**Computed maximum atomic spin moment and maximum gap near the Fermi level of point defects in crystals that contain arsenic**

We ran r2SCAN calculations in VASP 6.6.1 on 7 point defects in crystals that contain arsenic, and the table shows the resulting maximum atomic spin moment and maximum gap near the Fermi level.

\begin{tabular}{lrrrr}
\hline
crystal & crystal structure & defect & max. spin moment of an atom (μB) & max. gap near the Fermi level (eV) \\
\hline
AlInAs2 & R3m & As vacancy (next to 3 Al and 1 In), cell of 27 atoms & 0.06 & 0.54 \\
Al4As3P & P-43m & Pb-doped, cell of 32 atoms & 0.10 & 0.94 \\
Al3As2P & I-4m2 & P interstitial, cell of 31 atoms & 0.20 & 0.76 \\
Ca4As2O & I4/mmm & 10\% Sn & 0.27 & 0.80 \\
Mg2BiAsO6 & Cmcm & 4.17\% P & 0.33 & 1.63 \\
BAsO4 & I-4 & B-on-As antisite, cell of 30 atoms & 0.41 & 3.85 \\
Zn2CuAs2O8 & P-1 & 6.25\% N & 0.67 & 1.16 \\
\hline
\end{tabular}

There is a general tendency for the maximum gap near the Fermi level to be larger in crystals whose maximum atomic spin moment is larger, with some exceptions. The P interstitial in Al3As2P and Pb-doped Al4As3P break the pattern: the P interstitial in Al3As2P has the larger maximum atomic spin moment of the two (0.20 μB versus 0.10 μB), and still its maximum gap near the Fermi level (0.76 eV) is smaller than that of Pb-doped Al4As3P (0.94 eV).

For the 4 crystals that contain oxygen, the maximum gap near the Fermi level averages 1.86 eV, whereas the other crystals come to 0.75 eV on average. The maximum gap near the Fermi level ranges from 0.54 eV for the As vacancy in AlInAs2 up to 3.85 eV for the B-on-As antisite in BAsO4.